Ionisation energy and band gap of sheets that contain iodine: calculated values

For 8 sheets that contain iodine, the ionisation energy and band gap were calculated with VASP at the r2SCAN+rVV10 level. The results are given in the table.

```
crystal,form,ionisation energy (eV),band gap (eV)
ZrI2,single layer,4.34,0.54
ZrIN,2 layers,5.42,0.99
TlI,3 layers,5.30,2.57
CdI2,4 layers,6.60,2.77
PbI2,single layer,6.61,2.95
PbIF,single layer,6.86,2.72
GeI2,single layer,6.03,2.42
Mg3ICl5,2 layers,7.51,5.62
```

The highest ionisation energy in the table is found for Mg3ICl5 (7.51 eV), and the lowest for ZrI2 (4.34 eV). Crystals with a higher ionisation energy tend to have a larger band gap as well. Not every pair fits. For ZrIN the ionisation energy is 5.42 eV and the band gap is 0.99 eV. For TlI they are 5.30 eV and 2.57 eV. The band gap of ZrIN is smaller, although its ionisation energy is higher.